The table below lists the distance to the site's neighbours, change in volume per atom and substitution energy of 14 phosphorus-doped crystals, calculated with PET-OMat-S in UPET.

| crystal | crystal structure | defect | mean distance to neighbours (Å) | change in volume (%) | substitution energy (eV) |
|---|---|---|---|---|---|
| MoSi2C3 | P3m1 | P-doped, cell of 48 atoms | 1.8332 | -0.47 | 0.3 |
| RuB2 | Pmmn | P-doped, cell of 24 atoms | 2.0555 | 3.82 | 1.2 |
| TiTaC2 | R-3m | P-doped, cell of 28 atoms | 2.3796 | 3.33 | 1.4 |
| Hf3CN2 | Immm | P-doped, cell of 30 atoms | 2.4477 | 3.03 | 1.7 |
| NbSiC2 | R3m | P-doped, cell of 28 atoms | 2.3624 | 2.69 | 0.0 |
| Ga7Sb6As | R3m | P-doped, cell of 42 atoms | 2.4501 | -1.70 | -0.3 |
| Al3Ga3SbAs5 | P3m1 | P-doped, cell of 36 atoms | 2.4275 | -0.69 | -0.1 |
| ZrTi2CN2 | I4mm | P-doped, cell of 30 atoms | 2.3856 | 4.16 | 4.0 |
| Si5GeSnC5 | R3 | P-doped, cell of 24 atoms | 1.8247 | -0.52 | 0.9 |
| Si2Ge2Sn | R3m | P-doped, cell of 30 atoms | 2.5404 | 0.22 | 0.2 |
| ZnHgS2 | P3m1 | P-doped, cell of 36 atoms | 2.4150 | 0.25 | 1.4 |
| SiGe3 | P6_3mc | P-doped, cell of 32 atoms | 2.4507 | -0.55 | 0.2 |
| CdHgS2 | P3m1 | P-doped, cell of 36 atoms | 2.4786 | 0.15 | 1.2 |
| Se | P3_121 | P-doped, cell of 27 atoms | 2.3495 | 0.43 | 0.5 |

At the two ends of the range in substitution energy are P-doped Ga7Sb6As, with -0.3 eV, and P-doped ZrTi2CN2, with 4.0 eV. Crystals with a higher substitution energy tend to have a larger change in volume per atom as well, although the relation is not strict. Not every pair follows the trend, however. P-doped Si5GeSnC5 has a higher substitution energy than P-doped NbSiC2, with 0.9 eV compared with 0.0 eV, but its change in volume per atom of -0.52 % is smaller than the 2.69 % of P-doped NbSiC2.